Minimum direct gap and ionisation energy computed for a set of films with (110) faces

We calculated minimum direct gap and ionisation energy for 9 films with (110) faces. All values come from HSE06 calculations carried out in VASP. The crystal structures used here had been relaxed beforehand with r2SCAN.

| crystal | crystal structure | film | minimum direct gap (eV) | ionisation energy (eV) |
|---|---|---|---|---|
| ThSiO4(110) | I4_1/amd | 5.0 Å | 5.35 | 7.88 |
| TiO2(110) | I4_1/amd | 4.0 Å | 3.44 | 7.02 |
| CuPN2(110) | I-42d | 9.3 Å | 3.20 | 6.58 |
| ScAlN2(110) | P4/mmm | 19.3 Å | 2.14 | 4.24 |
| InCuSe2(110) | I-42d | 6.1 Å | 1.96 | 5.83 |
| Mg2Si(110) | antifluorite | 4.5 Å | 1.11 | 4.06 |
| HgSe(110) | zinc blende | 10.9 Å | 0.99 | 5.76 |
| AuO(110) | P2_1/c | 14.0 Å | 0.93 | 6.82 |
| Ca2AuBi(110) | Heusler | 10.6 Å | 0.54 | 3.35 |

As a rule, though not without exceptions, the ionisation energy is higher for crystals whose minimum direct gap is larger. The tendency does not hold for ScAlN2(110) and AuO(110). Although the minimum direct gap of ScAlN2(110) is larger (2.14 eV compared with 0.93 eV), its ionisation energy of 4.24 eV is lower than the 6.82 eV of AuO(110). Among these crystals, ThSiO4(110) has the largest minimum direct gap, 5.35 eV, and Ca2AuBi(110) has the smallest, 0.54 eV.